This table gives distance to the site's neighbours and change in volume per atom for 15 point defects in crystals that contain indium. They were computed in the unnamed code at the r2SCAN level.

```
crystal,crystal structure,defect,mean distance to neighbours (Å),change in volume (%)
AlGa2In5Sb8,Amm2,20% Sn,2.8768,1.8
In2AsP,Pmn2_1,"Se-doped, cell of 32 atoms",2.7438,1.2
Na2In3AgS6,C2/m,"P-doped, cell of 36 atoms",2.7351,0.1
InMo3Te3,P6_3/m,8.33% Se,2.6657,-0.5
GaIn3Te4,I-42m,"Al-doped, cell of 32 atoms",2.6529,0.2
In3P2N,P3m1,"Si-doped, cell of 24 atoms",2.5773,4.3
AlInBiP,Pm,"Ge-doped, cell of 32 atoms",2.5730,-2.0
AlIn3BiAs3,Amm2,"Si-doped, cell of 32 atoms",2.5328,-2.4
AlIn2N3,Cm,16.7% Si,2.4571,10.8
Sc3InN,Pm-3m,"P-doped, cell of 40 atoms",2.4105,3.7
Ga3InCu4O8,P2/m,"Hg-doped, cell of 32 atoms",2.1584,2.5
AlGaIn2P4,Cm,12.5% C,2.1333,-6.3
Al2GaInO6,R3,"Mo-doped, cell of 40 atoms",2.0959,2.9
In2O3,R-3c,"Ga-doped, cell of 30 atoms",2.0481,-2.2
In2Ge2O7,C2/m,16.7% Si,1.6359,-1.6
```

AlIn2N3 with 16.7% Si has the largest change in volume per atom, 10.8 %, while AlGaIn2P4 with 12.5% C has the smallest, −6.3 %. Within this table, the change in volume per atom does not follow the distance to the site's neighbours in any clear way. Splitting the table gives a mean change in volume per atom of 6.3 % for the 3 crystals that contain nitrogen and −0.5 % for all others. Hg-doped Ga3InCu4O8 and AlGaIn2P4 with 12.5% C have nearly the same distance to the site's neighbours, 2.1584 Å and 2.1333 Å, but clearly different changes in volume per atom, 2.5 % and −6.3 %.